Crystals that contain selenium: band gap and mean nearest-neighbour distance

Here we collect the band gap and mean nearest-neighbour distance of 7 crystals that contain selenium. Every value was calculated with PW91, using SIESTA.

| crystal | structure | band gap (eV) | mean nearest-neighbour distance (Å) |
|---|---|---|---|
| Zn8SeS7 | P3m1 | 1.6 | 2.356 |
| Pb6SeS5 | P-6m2 | 1.4 | 2.945 |
| Cd5SeS4 | R3m | 0.8 | 2.560 |
| Mg5Zn3Se8 | R3m | 0.2 | 2.727 |
| PdSe2 | Pa-3 | 0.0 | 2.538 |
| TiSe | WC type | 0.0 | 2.628 |
| GaInAg2Se4 | Ama2 | 0.0 | 2.548 |

Knowing the mean nearest-neighbour distance of a crystal here tells you little about its band gap. Of all the crystals in the table, Pb6SeS5 has the largest mean nearest-neighbour distance at 2.945 Å, while Zn8SeS7 has the smallest mean nearest-neighbour distance at 2.356 Å.

As a rule, the band gaps we get from PW91 are smaller than the measured ones.